Table of minimum optical phonon frequency and maximum zone-centre phonon frequency without LO shift for crystals of four elements

For 14 crystals of four elements, I calculated the minimum optical phonon frequency and maximum zone-centre phonon frequency without LO shift with PET-OMat-S in UPET 0.3.1, and the results are in the table below.

```
crystal     structure  min. optical phonon at Γ (cm⁻¹)  max. phonon at Γ, no LO shift (cm⁻¹)
La3Al2BiO9     P4/mmm                           -294.6                                 802.0
Al2In2BN5         R3m                           -129.5                                1093.6
YNi2GeB2       I4/mmm                            -93.2                                 522.4
CdOs4PbB4        Cmmm                            -70.1                                 720.1
AlInCu2Au2      P-6m2                            -65.7                                 223.9
Sc2GaInN4        Pmmm                            -60.1                                 602.2
In4Ni6CuPd       Pmm2                            -29.5                                 269.0
GaIn4As3N2        R3m                             29.3                                 494.9
LuCuIN           P3m1                             37.9                                 556.2
TiNiBi2S6          R3                             58.2                                 333.8
Ca2Y2As2C       P-6m2                             74.6                                 382.1
Al2Ga3InN6      P-4m2                             92.7                                 751.1
TaNb3AsP3          Cm                            133.5                                 405.2
Li4BN2Cl       P4/mmm                            158.5                                1653.0
```

Li4BN2Cl has the highest minimum optical phonon frequency in the table, at 158.5 cm⁻¹, and La3Al2BiO9 the lowest, at -294.6 cm⁻¹. As far as this table goes, knowing the maximum zone-centre phonon frequency without LO shift tells you little about the minimum optical phonon frequency. Averaged over the 4 crystals that contain aluminium, the minimum optical phonon frequency comes to -99.3 cm⁻¹. For the rest it is 23.9 cm⁻¹.

About the phonon table: frequencies shown with a minus sign are imaginary, so the structure they belong to is not stable as given.